Transverse speed of sound, shear modulus and volume per atom of crystals that contain phosphorus

We ran PET-OMat-S calculations in UPET for 12 crystals that contain phosphorus. The table shows the resulting transverse speed of sound, shear modulus and volume per atom.

```
crystal,structure,transverse speed of sound (km/s),shear modulus (GPa),volume per atom (Å³)
Mn2FeCo3P3,Amm2,3.5,87,11.2
Ti3Mn3InP,Amm2,2.8,54,14.1
ScAlInBP4,Cm,3.4,40,18.8
Y2PN,P4/mmm,3.9,72,19.1
Au3PS3,R3c,1.0,8,22.3
Al3GaIn2P6,Cm,3.4,41,22.6
GdYP2,R-3m,3.0,51,23.2
AlGa5As5P,Pm,2.9,40,23.3
AgPSe,Pnma,1.6,13,23.4
Al2Ga2SbAsP2,P-4,3.2,40,23.6
In5As2P3,I-4m2,2.4,29,27.7
In4Sb3P,Pmm2,2.0,21,33.8
```

The highest transverse speed of sound is found for Y2PN (3.9 km/s), the lowest transverse speed of sound for Au3PS3 (1.0 km/s). Where the transverse speed of sound is higher, the shear modulus is usually higher too. Not all crystals follow this. ScAlInBP4 has a higher transverse speed of sound than Ti3Mn3InP, 3.4 km/s against 2.8 km/s. Its shear modulus, 40 GPa, is still lower than the 54 GPa of Ti3Mn3InP.